For 7 crystals with the fluorite structure, the band gap, transverse speed of sound and lattice parameter a were calculated with VASP at the PBEsol level and are given in the table. Values of the mean atomic mass follow from the composition and were not obtained from the calculations. It is known that PBEsol usually gives band gaps below the measured ones.

| crystal | band gap (eV) | transverse speed of sound (km/s) | mean atomic mass (u) | a (Å) |
|---|---|---|---|---|
| TiCl2 | 0.84 | 3.1 | 40 | 6.1205 |
| LaH2 | 0.00 | 2.5 | 47 | 5.5918 |
| HfO2 | 3.75 | 3.3 | 70 | 5.0203 |
| PbF2 | 4.30 | 1.7 | 82 | 5.8929 |
| PbCl2 | 3.25 | 1.5 | 93 | 6.9222 |
| SrI2 | 2.94 | 1.3 | 114 | 7.9078 |
| PbBr2 | 2.60 | 1.3 | 122 | 7.2717 |

In the series PbF2 1.7 km/s, PbCl2 1.5 km/s, PbBr2 1.3 km/s, one element is replaced by the next one down its group, and the transverse speed of sound decreases at every step. A higher transverse speed of sound usually goes together with a lower mean atomic mass in this table. This does not hold for HfO2 and TiCl2: HfO2 has the higher transverse speed of sound of the two, 3.3 km/s compared with 3.1 km/s, while its mean atomic mass of 70 u is higher than the 40 u of TiCl2. Separating the 3 crystals that contain lead from the others gives mean transverse speeds of sound of 1.5 km/s and 2.5 km/s, respectively.